The table lists the maximum shift of a host atom and maximum gap near the Fermi level of 11 point defects in crystals that contain carbon, calculated with PBEsol in VASP.

```
crystal     crystal structure                                             defect  max. shift of a host atom (Å)  max. gap near the Fermi level (eV)
Sr2Li2TeC              Pmn2_1                  Te interstitial, cell of 25 atoms                           1.55                                 0.4
CsBC7                    Amm2                        B vacancy, cell of 35 atoms                           0.16                                 0.5
Si4SnC5                  P3m1  Sn-on-Si antisite (site 4 of 4), cell of 30 atoms                           0.20                                 0.5
Al2CS                     R3m                   O interstitial, cell of 29 atoms                           0.53                                 0.8
SiC                       R3m          C vacancy (site 2 of 5), cell of 39 atoms                           0.06                                 0.9
TiSi5C6                  P3m1                   H interstitial, cell of 49 atoms                           0.15                                 0.9
Si5SnC6                    C2   C-on-Si antisite (site 1 of 3), cell of 36 atoms                           0.23                                 1.3
TiSi4C5                   R3m                Si-on-Ti antisite, cell of 40 atoms                           0.13                                 1.3
MgCO3                    R-3c                   C interstitial, cell of 31 atoms                           0.67                                 2.0
ZnCdC4S4N4                I-4                  N-on-S antisite, cell of 28 atoms                           0.23                                 3.0
CaCO3                    R-3c                        O vacancy, cell of 39 atoms                           0.29                                 3.2
```

The O vacancy in CaCO3 has the largest maximum gap near the Fermi level (3.2 eV) and the Te interstitial in Sr2Li2TeC the smallest maximum gap near the Fermi level (0.4 eV). The values of maximum shift of a host atom scatter without a clear dependence on maximum gap near the Fermi level.